**Change in volume per atom and distance to the site's neighbours of indium-doped crystals**

The table lists change in volume per atom and distance to the site's neighbours for 11 indium-doped crystals, calculated with MACE-MPA-0+D3(BJ) in MACE 0.3.16.

```
crystal     crystal structure                                                               defect  change in volume (%)  mean distance to neighbours (Å)
PtSnS4                   P3m1                                           In-doped, cell of 36 atoms                 -0.91                            2.606
BiSbTe2                  P3m1                                           In-doped, cell of 36 atoms                 -0.15                            2.932
HfSnO4                   Cmmm  In-doped, −0.8% biaxial strain in the (010) plane, cell of 24 atoms                  0.90                            2.142
ZnCd2Te2S                P3m1                                           In-doped, cell of 24 atoms                  0.91                            2.814
Zn4SeS3                 P-43m                                           In-doped, cell of 32 atoms                  1.04                            2.509
K6MnO4                 P6_3mc                                           In-doped, cell of 44 atoms                  1.12                            2.116
MgZnO2                 P4/mmm    In-doped, +3% biaxial strain in the (001) plane, cell of 32 atoms                  1.61                            2.187
MgZn2CdO4                  Pm                                           In-doped, cell of 32 atoms                  2.54                            2.106
ZnAg2SiO4                  Pc                                           In-doped, cell of 32 atoms                  2.62                            2.066
SiGeO4                 I4_1md                                           In-doped, cell of 36 atoms                  3.10                            2.055
Sc3Al2GaN6                 Cm                                           In-doped, cell of 24 atoms                  6.37                            2.148
```

In most pairs, the crystal with the larger change in volume per atom has the smaller distance to the site's neighbours. In-doped Sc3Al2GaN6 and In-doped MgZn2CdO4 go against this. The change in volume per atom is 6.37 % for In-doped Sc3Al2GaN6 and 2.54 % for In-doped MgZn2CdO4, while the distance to the site's neighbours is 2.148 Å for In-doped Sc3Al2GaN6 and 2.106 Å for In-doped MgZn2CdO4, so In-doped Sc3Al2GaN6 has the larger distance to the site's neighbours despite its larger change in volume per atom.

A close match in change in volume per atom does not mean a close distance to the site's neighbours: In-doped HfSnO4 (0.90 %, 2.142 Å) and In-doped ZnCd2Te2S (0.91 %, 2.814 Å) show this. The largest change in volume per atom in the table belongs to In-doped Sc3Al2GaN6, at 6.37 %. At the other end is In-doped PtSnS4, with -0.91 %.